Each row gives maximum shift of a host atom, defect formation energy and density of states near the Fermi level for one of 11 hydrogen interstitials. The values come from PBEsol calculations in Quantum ESPRESSO.

```
crystal  crystal structure                                                                      defect  max. shift of a host atom (Å)  defect formation energy (eV)  DOS within 0.4 eV of the Fermi level (states/eV per atom)
Ti2C                 Fd-3m                                            H interstitial, cell of 25 atoms                          0.016                          −1.2                                                       0.50
Ti2N              P4_2/mnm                                            H interstitial, cell of 25 atoms                          0.020                          −0.7                                                       0.47
Ru                     fcc                                            H interstitial, cell of 28 atoms                          0.038                          −0.1                                                       0.95
Cr                     bcc                                            H interstitial, cell of 33 atoms                          0.085                           0.5                                                       0.80
Zr4WC5                R-3m                                            H interstitial, cell of 31 atoms                          0.157                           0.5                                                       0.20
CuSe2                 Pnnm                                            H interstitial, cell of 25 atoms                          0.431                           0.6                                                       0.41
ScN                 I4/mmm   H interstitial, +1.6% biaxial strain in the (001) plane, cell of 33 atoms                          0.137                           0.6                                                       0.07
NbVCN                 P3m1  H interstitial, −1.5% biaxial strain in the (0001) plane, cell of 37 atoms                          0.048                           1.1                                                       0.44
ZrN              rock salt                                            H interstitial, cell of 33 atoms                          0.126                           1.3                                                       0.30
Ti3CN2               P-3m1                                            H interstitial, cell of 49 atoms                          0.102                           1.4                                                       0.34
ZrTi2N3             I4/mmm                                            H interstitial, cell of 31 atoms                          0.148                           1.7                                                       0.38
```

The largest maximum shift of a host atom is found for the H interstitial in CuSe2, with 0.431 Å. The smallest is found for the H interstitial in Ti2C, with 0.016 Å. A higher density of states near the Fermi level tends to go with a smaller maximum shift of a host atom. This is a tendency, not a strict rule. The H interstitial in CuSe2 and the H interstitial in ScN go against this tendency. The H interstitial in CuSe2 has the higher density of states near the Fermi level of the two (0.41 states/eV per atom against 0.07 states/eV per atom). Yet its maximum shift of a host atom is larger: 0.431 Å against 0.137 Å. Each defect is neutral. Its energy assumes that atoms are exchanged with the pure elements.